## Computed mean nearest-neighbour distance, bulk modulus and elastic constant C11 of crystals of the CsCl type

This log entry collects the mean nearest-neighbour distance, bulk modulus and elastic constant C11 of 12 crystals of the CsCl type, calculated at the PET-OMat-S level in UPET.

| crystal | mean nearest-neighbour distance (Å) | bulk modulus (GPa) | C11 (GPa) |
|---|---|---|---|
| ScRh | 2.80 | 135 | 256.7 |
| FeRh | 2.60 | 189 | 207.3 |
| LuRu | 2.88 | 123 | 205.9 |
| AlPt | 2.68 | 182 | 191.5 |
| CuRh | 2.57 | 173 | 173.9 |
| InRh | 2.80 | 143 | 157.1 |
| InNi | 2.73 | 113 | 142.0 |
| ZnCu | 2.56 | 115 | 122.7 |
| ScAl | 2.93 | 77 | 89.2 |
| LaAl | 3.29 | 50 | 70.0 |
| CeMg | 3.31 | 28 | 34.7 |
| LiMg | 2.96 | 25 | 33.9 |

Set side by side, bulk modulus and mean nearest-neighbour distance mostly run against each other, a higher bulk modulus going with a smaller mean nearest-neighbour distance. An exception is AlPt against ZnCu. Its bulk modulus is higher (182 GPa against 115 GPa), yet its mean nearest-neighbour distance is larger (2.68 Å against 2.56 Å).